## Data set: Young's modulus and volume per atom of crystals that contain niobium

This data set contains 8 crystals that contain niobium. For each, VASP with PBEsol provides the calculated Young's modulus and volume per atom.

```
crystal	structure	Young's modulus (GPa)	volume per atom (Å³)
Ti3NbC4	Pm-3m	490	10.210
TaNbC2	R-3m	553	10.988
NbGaFe2	Heusler	314	12.461
NbTlO4	Cmmm	143	13.164
TiNbAl6	C2/m	239	15.617
NbWMo2	Heusler	316	15.869
Nb2AsP3	Cm	260	16.165
RbNbS3	Amm2	46	23.541
```

The data show a tendency for the volume per atom to fall as the Young's modulus rises, so crystals with a higher Young's modulus mostly show a smaller volume per atom. NbWMo2 and NbTlO4 run against this tendency: NbWMo2 has the higher Young's modulus (316 GPa against 143 GPa), yet its volume per atom is larger (15.869 Å³ against 13.164 Å³). RbNbS3 has the largest volume per atom in the table, at 23.541 Å³, and Ti3NbC4 has the smallest, at 10.210 Å³.